Below are the mean nearest-neighbour distance and density for 15 crystals that contain germanium. All values are my own calculations, done with PBE+U in SIESTA.

```json
[
  {"crystal": "GeCO4", "structure": "F-43m", "mean nearest-neighbour distance (Å)": 1.446, "density (g/cm³)": 2.6},
  {"crystal": "TiGe2S2O4", "structure": "P1", "mean nearest-neighbour distance (Å)": 1.900, "density (g/cm³)": 3.3},
  {"crystal": "Ti2Ge3SnO9", "structure": "P4/mmm", "mean nearest-neighbour distance (Å)": 2.110, "density (g/cm³)": 5.1},
  {"crystal": "HfGeO3", "structure": "Amm2", "mean nearest-neighbour distance (Å)": 1.988, "density (g/cm³)": 7.0},
  {"crystal": "Si2GeO6", "structure": "C2", "mean nearest-neighbour distance (Å)": 1.661, "density (g/cm³)": 3.2},
  {"crystal": "ZrGeO3", "structure": "Amm2", "mean nearest-neighbour distance (Å)": 1.984, "density (g/cm³)": 4.8},
  {"crystal": "TiGeO4", "structure": "F-43m", "mean nearest-neighbour distance (Å)": 1.776, "density (g/cm³)": 2.1},
  {"crystal": "HfGeO4", "structure": "I-4m2", "mean nearest-neighbour distance (Å)": 1.972, "density (g/cm³)": 6.8},
  {"crystal": "GeO2", "structure": "P3_121", "mean nearest-neighbour distance (Å)": 1.793, "density (g/cm³)": 4.2},
  {"crystal": "GeSnO4", "structure": "F-43m", "mean nearest-neighbour distance (Å)": 1.788, "density (g/cm³)": 2.7},
  {"crystal": "ZrGeO4", "structure": "I-4m2", "mean nearest-neighbour distance (Å)": 1.975, "density (g/cm³)": 4.8},
  {"crystal": "TiGeO4", "structure": "Cmmm", "mean nearest-neighbour distance (Å)": 1.948, "density (g/cm³)": 4.9},
  {"crystal": "TiGeO3", "structure": "cubic perovskite", "mean nearest-neighbour distance (Å)": 2.111, "density (g/cm³)": 4.7},
  {"crystal": "TiGeO3", "structure": "Amm2", "mean nearest-neighbour distance (Å)": 1.904, "density (g/cm³)": 4.4},
  {"crystal": "HfGeO4", "structure": "Cmmm", "mean nearest-neighbour distance (Å)": 1.975, "density (g/cm³)": 7.6}
]
```

Of all entries, TiGeO3 (cubic perovskite) comes out with the largest mean nearest-neighbour distance (2.111 Å). The smallest mean nearest-neighbour distance is that of GeCO4, at 1.446 Å. On the whole, the mean nearest-neighbour distance is larger where the density is higher. HfGeO4 (I-4m2) and TiGeO3 (cubic perovskite) go against this. HfGeO4 (I-4m2) has the higher density of the two, 6.8 g/cm³ compared with 4.7 g/cm³, but its mean nearest-neighbour distance, 1.972 Å, is smaller than the 2.111 Å of TiGeO3 (cubic perovskite). Likewise, HfGeO4 (Cmmm) does not follow the trend when set against Ti2Ge3SnO9: with 7.6 g/cm³ its density is higher than the 5.1 g/cm³ of Ti2Ge3SnO9, and still its mean nearest-neighbour distance is smaller (1.975 Å vs. 2.110 Å). Down one group, with everything else fixed, the mean nearest-neighbour distance goes up step by step: TiGeO3 (Amm2) 1.904 Å, ZrGeO3 1.984 Å, HfGeO3 1.988 Å.